## Table of formation energy and volume per atom for crystals of three elements

Listed are 7 crystals of three elements with their formation energy and volume per atom, as calculated in VASP with PBEsol. The mean atomic mass was derived from the formula alone.

| crystal | structure | formation energy (eV/atom) | mean atomic mass (u) | volume per atom (Å³) |
|---|---|---|---|---|
| NbVN2 | P-62m | -1.3398 | 43 | 9.579 |
| CoPd3Si4 | Pm | -0.6252 | 61 | 13.714 |
| Al3RhRu2 | Cmmm | -0.8086 | 64 | 13.149 |
| AlIn2Ni3 | P-3m1 | -0.2702 | 72 | 13.927 |
| Y3InN | Pm-3m | -1.1398 | 79 | 21.567 |
| InCuBr3 | P2_1/c | -0.5830 | 84 | 24.611 |
| KIn6Au4 | P-6m2 | -0.2827 | 138 | 22.749 |

On the whole, a larger volume per atom went with a higher mean atomic mass in this table. Against this tendency, CoPd3Si4 had a larger volume per atom than Al3RhRu2 (13.714 Å³ and 13.149 Å³) but a lower mean atomic mass (61 u and 64 u). The 4 crystals that contain indium had a mean volume per atom of 20.713 Å³, the others one of 12.147 Å³. Of the crystals listed, InCuBr3 had the largest volume per atom, 24.611 Å³, and NbVN2 the smallest volume per atom, 9.579 Å³.